**Mean nearest-neighbour distance and ionisation energy across films that contain platinum**

Here 9 films that contain platinum appear with their mean nearest-neighbour distance and ionisation energy, each computed with r2SCAN using VASP.

| crystal | crystal structure | film | mean nearest-neighbour distance (Å) | ionisation energy (eV) |
|---|---|---|---|---|
| Na2PtC2(11-20) | P-3m1 | 4.5 Å | 1.87 | 2.8 |
| K2PtC2(11-20) | P-3m1 | 7.6 Å | 2.03 | 2.6 |
| Rb2PtC2(11-20) | P-3m1 | 11.0 Å | 2.09 | 1.9 |
| Cs2PtC2(11-20) | P-3m1 | 8.6 Å | 2.15 | 2.1 |
| PtS(101) | P4_2/mmc | 12.1 Å | 2.28 | 5.6 |
| PtSbAs(001) | P2_13 | 6.2 Å | 2.50 | 5.0 |
| PtSnSe(001) | P2_13 | 9.5 Å | 2.50 | 5.3 |
| ZrTiPt2Si2(100) | Pmn2_1 | 3.8 Å | 2.53 | 4.4 |
| Cs2PtBr6(110) | Fm-3m | 3.9 Å | 2.74 | 6.5 |

Cs2PtBr6(110) has the largest mean nearest-neighbour distance in the table, 2.74 Å, and Na2PtC2(11-20) the smallest, 1.87 Å. The table shows a tendency for the ionisation energy to increase with the mean nearest-neighbour distance. ZrTiPt2Si2(100) and PtS(101) go against this tendency: ZrTiPt2Si2(100) has the larger mean nearest-neighbour distance (2.53 Å against 2.28 Å), yet its ionisation energy is lower (4.4 eV against 5.6 eV).